### Calculated maximum atomic spin moments of crystals that contain vanadium

For 9 crystals that contain vanadium we ran LDA calculations in Quantum ESPRESSO. The table shows the resulting maximum atomic spin moments. Unlike the other columns, the mean atomic mass is taken from the formula and not from the calculations.

```
crystal,mean atomic mass (u),max. spin moment of an atom (μB)
Ti3VN4 (Pm-3m),31.32,0.00
VTe2 (CdI2 type),102.05,0.01
VIr3O8 (C2/m),62.97,0.40
V3IrO8 (P2/m),39.42,0.60
TiVO4 (P2_1/c),27.13,0.66
Hf3VO8 (Pmm2),59.53,0.80
HfV2WO8 (Cmmm),49.35,1.14
TaNbV2O8 (Pm),41.98,1.18
TaVO4 (Pmn2_1),49.31,1.25
```

We do not see any clear link between mean atomic mass and maximum atomic spin moment for these crystals. TaVO4 comes out on top in maximum atomic spin moment, at 1.25 μB, while Ti3VN4 sits at the bottom with 0.00 μB.